**Table of mean nearest-neighbour distance, formation energy and density for crystals of four elements**

We calculate the mean nearest-neighbour distance, formation energy and density of 11 crystals of four elements with PET-OMat-S in UPET, and the table below gives the results. The column of mean atomic masses needs no calculation, since the formula fixes it.

| crystal | mean atomic mass (u) | mean nearest-neighbour distance (Å) | formation energy (eV/atom) | density (g/cm³) |
|---|---|---|---|---|
| Ti2Ta2Al5Ni (P4mm) | 65 | 2.731 | −0.39 | 6.933 |
| TiTaCo2Ru2 (Imm2) | 91 | 2.569 | −0.19 | 10.901 |
| TiNbSi2Ge2 (C2) | 57 | 2.598 | −0.45 | 6.146 |
| TiNi2IrSi8 (Cmmm) | 49 | 2.382 | −0.30 | 5.520 |
| Cs3BiSbI9 (P3m1) | 134 | 3.293 | −1.07 | 4.393 |
| GeSb2Te2S2 (I-4m2) | 91 | 2.811 | −0.01 | 5.571 |
| ZrHf2TaSi4 (Pmm2) | 93 | 2.676 | −0.42 | 8.842 |
| Cr3RuCN3 (P3m1) | 39 | 1.995 | −0.22 | 7.436 |
| LaCoPdSi2 (I-4m2) | 72 | 2.578 | −0.78 | 6.896 |
| NaLiSeS (P3m1) | 35 | 2.568 | −0.84 | 2.740 |
| InAgSeS (R-3m) | 83 | 2.761 | −0.34 | 6.400 |

Cs3BiSbI9 has the largest mean nearest-neighbour distance in the table, 3.293 Å, and Cr3RuCN3 has the smallest mean nearest-neighbour distance, 1.995 Å. Sorting the rows by mean atomic mass shows that the mean nearest-neighbour distance mostly grows along with it, so a higher mean atomic mass tends to mean a larger mean nearest-neighbour distance. TiTaCo2Ru2 and Ti2Ta2Al5Ni go against this tendency: TiTaCo2Ru2 has the higher mean atomic mass (91 u against 65 u), yet its mean nearest-neighbour distance is smaller, 2.569 Å against 2.731 Å.